Computed bulk modulus and mean nearest-neighbour distance of crystals of four elements

The following table gives the bulk modulus and mean nearest-neighbour distance of 12 crystals of four elements. The values are results of PBEsol calculations carried out in the unnamed code. Only the mean atomic mass is not a computed value. It is given by the formula of each crystal.

| crystal | structure | bulk modulus (GPa) | mean nearest-neighbour distance (Å) | mean atomic mass (u) |
|---|---|---|---|---|
| ZnCdC2N4 | R-3m | 108.41 | 1.490 | 32.2 |
| WMoSiGe | Pmm2 | 213.03 | 2.522 | 95.1 |
| In8As4P3N | R3m | 63.82 | 2.455 | 82.8 |
| MgCdGe2P4 | I-4 | 71.05 | 2.383 | 50.7 |
| TiAl2W3C2 | P-3m1 | 207.36 | 2.266 | 84.7 |
| B5SbAsP3 | R3m | 144.42 | 1.994 | 34.4 |
| TiAlCoCu | P4mm | 160.90 | 2.495 | 49.3 |
| CsRbPb2I6 | Pmn2_1 | 13.43 | 3.285 | 139.4 |
| Li2Al2Te3Se | C2 | 31.85 | 2.522 | 66.2 |
| CsRbPb2Cl6 | Pmn2_1 | 17.16 | 2.931 | 84.5 |
| Sc2Hf2CuAg3 | I4mm | 106.94 | 2.845 | 104.3 |
| HfTaNb2C4 | P4/mmm | 309.30 | 2.241 | 74.2 |

No crystal in the table exceeds CsRbPb2I6 in mean nearest-neighbour distance (3.285 Å), and none falls below ZnCdC2N4 (1.490 Å). Sorting the table by mean nearest-neighbour distance shows the mean atomic mass increasing for the most part.

A departure from this is found for Li2Al2Te3Se and TiAl2W3C2. Although the mean nearest-neighbour distance of Li2Al2Te3Se is larger (2.522 Å versus 2.266 Å), its mean atomic mass is lower (66.2 u versus 84.7 u). With nearly equal mean nearest-neighbour distance, 2.522 Å for WMoSiGe and 2.495 Å for TiAlCoCu, the two crystals differ clearly in mean atomic mass: 95.1 u against 49.3 u.